Maximum atomic spin moment and gap between filled and empty levels of hydrogen interstitials

Calculated values of maximum atomic spin moment and gap between filled and empty levels are given for 9 hydrogen interstitials. All calculations were carried out in CP2K 2026.2 at the PBE level. The geometries are those obtained from an earlier relaxation with PBEsol.

```
crystal     crystal structure                            defect  max. spin moment of an atom (μB)  gap between filled and empty levels (eV)
Sr2Zr7O16                 R-3  H interstitial, cell of 26 atoms                             0.263                                       0.2
C                     diamond  H interstitial, cell of 55 atoms                             0.416                                       0.0
MnGeO3                    R-3  H interstitial, cell of 41 atoms                             4.798                                       0.0
Y2TeO6                    R-3  H interstitial, cell of 37 atoms                             0.542                                       0.4
SiO2                 P4_32_12  H interstitial, cell of 25 atoms                             0.825                                       4.6
Mg4Si3SnN8                P-4  H interstitial, cell of 33 atoms                             0.562                                       0.0
LiNbO3                    R-3  H interstitial, cell of 41 atoms                             0.515                                       0.4
Na3AuS2                  R-3c  H interstitial, cell of 25 atoms                             0.399                                       0.5
ZrHfTi2O8                  Pm  H interstitial, cell of 25 atoms                             0.371                                       0.1
```

The maximum atomic spin moment and the gap between filled and empty levels appear to be unrelated for the crystals listed here.